# Band gaps of crystals of space group I-42m

The band gaps shown for these 9 crystals of space group I-42m are calculated values, obtained with LDA in VASP. The atomic positions and cell shapes were taken from PBEsol relaxations done beforehand. The mean atomic mass is not a calculated result. It follows directly from the chemical formula.

```
crystal     band gap (eV)  mean atomic mass (u)
ZrHf3Se8              0.5                   105
LaYSc2O6              3.2                    41
Hf3NbS8               0.0                    74
LaYAl2O6              3.6                    38
FeCu2SnSe4            0.0                    77
ZrHf3S8               0.9                    74
ZrHf3O8               4.3                    63
Hf3TiS8               0.6                    70
BaSrPb2S6             0.0                    83
```

In most rows, mean atomic mass and band gap pull in opposite directions: a higher mean atomic mass usually comes with a smaller band gap. One pair that goes against it is ZrHf3Se8 and Hf3NbS8. Although ZrHf3Se8 has the higher mean atomic mass, 105 u compared with 74 u, its band gap of 0.5 eV is larger than the 0.0 eV of Hf3NbS8.

Splitting the table helps: the 3 entries that contain oxygen average 3.7 eV in band gap, the remaining ones 0.3 eV. Down a group, the band gap declines at each step in this series: ZrHf3O8 4.3 eV, ZrHf3S8 0.9 eV, ZrHf3Se8 0.5 eV.

With LDA, calculated band gaps usually come out smaller than in measurements.